Elastic constant C11, density and mean nearest-neighbour distance of crystals that contain indium

Listed below are 10 crystals that contain indium together with their elastic constant C11, density and mean nearest-neighbour distance. All values were obtained from MACE-MPA-0 calculations performed in MACE.

```
crystal              C11 (GPa)  density (g/cm³)  mean nearest-neighbour distance (Å)
In2Au4Pd3Sb3 (P3m1)         70              9.9                                2.746
Nb6InPb (Pm-3)             203              9.5                                2.743
InAg (CsCl type)            45              8.7                                3.023
In2Ni3Sn (P6/mmm)          185              8.3                                2.635
AlInFe2Co4 (R-3m)          337              8.1                                2.442
In2O (Pn-3m)                40              6.1                                2.212
ScGa3In2N6 (P31m)          181              5.8                                2.007
InNO4 (P3_121)             155              5.0                                1.521
SrAlInO4 (R3m)             153              5.0                                2.041
In2BAsP2 (P3m1)             60              4.6                                2.323
```

In this table, the elastic constant C11 and the density show no clear relation.